### Calculated heat capacity at 300 K, entropy at 298 K and longitudinal speed of sound of crystals that contain oxygen

This table holds heat capacity at 300 K, entropy at 298 K and longitudinal speed of sound for 11 crystals that contain oxygen. The calculations used r2SCAN as implemented in VASP.

```
crystal    structure  isobaric heat capacity at 300 K (J/(K·mol of atoms))  entropy at 298 K (J/(K·mol of atoms))  longitudinal speed of sound (km/s)
SiO2            Pa-3                                                 14.13                                    8.0                                12.2
TiSi3O8         Cmmm                                                 15.21                                    9.9                                11.2
MgSO4           Cmcm                                                 15.90                                   14.2                                 7.2
HfSi2SnO8       Cmmm                                                 17.02                                   14.0                                 8.3
GeO2            Pa-3                                                 17.10                                   13.2                                 8.8
PtSnO4          P2/m                                                 18.13                                   17.4                                 6.1
MgO        rock salt                                                 18.42                                   13.0                                 9.9
Ga2O3           R-3c                                                 18.57                                   16.0                                 7.6
ScNbO4          P2/c                                                 18.71                                   16.9                                 7.5
Zr3HfO8        I-42m                                                 19.34                                   19.2                                 6.3
Ba2TiNbO6      Fm-3m                                                 20.76                                   21.1                                 7.1
```

A higher entropy at 298 K tends to go with a lower longitudinal speed of sound. Ba2TiNbO6 is an exception. Its entropy at 298 K is higher than that of PtSnO4 (21.1 J/(K·mol of atoms) against 17.4 J/(K·mol of atoms)), but its longitudinal speed of sound is higher (7.1 km/s against 6.1 km/s).